Calculations with rSCAN, carried out in GPAW, yielded the band gaps of the 9 crystals of space group R3c shown in the table. The geometries were taken from an earlier relaxation with r2SCAN. The mean atomic mass listed in the table is obtained from the formula alone.

```
crystal   band gap (eV)  mean atomic mass (u)
Ag3AsSe3          0.976                 90.78
Ag3AsS3           1.312                 70.67
Ag3PS3            1.469                 64.39
Ag3AsO3           2.087                 63.79
AlBiO3            3.372                 56.79
AlInO3            3.080                 37.96
ScGaO3            4.536                 32.54
AlGaO3            4.721                 28.94
ScAlO3            5.184                 23.99
```

Values of band gap extend from 0.976 eV, calculated for Ag3AsSe3, up to 5.184 eV, calculated for ScAlO3. Crystals with a larger band gap tend to have a lower mean atomic mass. The tendency is not followed by AlBiO3 and AlInO3. Although the band gap of AlBiO3 is larger (3.372 eV against 3.080 eV), its mean atomic mass is higher than that of AlInO3 (56.79 u against 37.96 u). The band gap decreases at every step of the series Ag3AsO3 2.087 eV, Ag3AsS3 1.312 eV, Ag3AsSe3 0.976 eV, in which a single element moves down its group. For the 4 crystals that contain silver, the mean band gap amounts to 1.461 eV. For all others it is 4.179 eV.